## Effective hole mass and band gap for a set of crystals of space group P-4m2

For 7 crystals of space group P-4m2, the effective hole mass and band gap were calculated with BLYP using SIESTA, and the results are collected in the table below. The calculations were performed on crystal structures that had first been relaxed with PBEsol. The column for the mean atomic mass is derived from the formula of each crystal rather than from the calculations.

| crystal | mean atomic mass (u) | hole mass (mₑ) | band gap (eV) |
|---|---|---|---|
| HfSnO4 | 60 | 1.8 | 1.882 |
| YTaO4 | 56 | 1.3 | 2.323 |
| ScTaO4 | 48 | 1.2 | 2.515 |
| GaAlN2 | 31 | 0.6 | 3.151 |
| GaAlP2 | 40 | 0.3 | 1.723 |
| GaAlAs2 | 62 | 0.2 | 1.088 |
| GaAlSb2 | 85 | 0.1 | 0.495 |

Of the crystals in the table, GaAlN2 has the largest band gap (3.151 eV) and GaAlSb2 the smallest (0.495 eV). The mean atomic mass and the band gap tend to move in opposite directions: crystals with a higher mean atomic mass mostly show a smaller band gap. YTaO4 departs from this tendency: its mean atomic mass is higher than that of GaAlP2 (56 u against 40 u), yet its band gap is larger (2.323 eV against 1.723 eV). As one element is replaced by its heavier group neighbours (GaAlN2 3.151 eV, GaAlP2 1.723 eV, GaAlAs2 1.088 eV, GaAlSb2 0.495 eV), the band gap declines steadily.